### The volume per atom, density and band gap of crystals of space group P3m1

The table lists the volume per atom, density and band gap of 9 crystals of space group P3m1, calculated with optB88-vdW+U in VASP 6.6.1.

| crystal | volume per atom (Å³) | density (g/cm³) | band gap (eV) |
|---|---|---|---|
| Zn2Be2Te2SeS | 22.27 | 4.8 | 1.11 |
| Hg3TeS2 | 29.94 | 7.3 | 0.00 |
| Zn3TeS2 | 22.56 | 4.8 | 0.35 |
| Zn3HgSeS3 | 21.84 | 5.4 | 0.85 |
| Zn2Hg2Te2SeS | 28.74 | 6.5 | 0.00 |
| Cd3TeS2 | 28.93 | 5.1 | 0.00 |
| Zn2Cd2Te2SeS | 28.26 | 5.3 | 0.59 |
| MgZn3SeS3 | 20.96 | 3.9 | 1.96 |
| Zn3CdSeS3 | 21.67 | 4.6 | 1.55 |

A larger volume per atom mostly goes with a smaller band gap. Zn2Be2Te2SeS departs from this trend: its volume per atom of 22.27 Å³ exceeds the 21.84 Å³ of Zn3HgSeS3, yet its band gap of 1.11 eV is larger than the 0.85 eV of Zn3HgSeS3. Going down the group for the varied element, the volume per atom increases at every step (Zn3TeS2 22.56 Å³, Cd3TeS2 28.93 Å³, Hg3TeS2 29.94 Å³).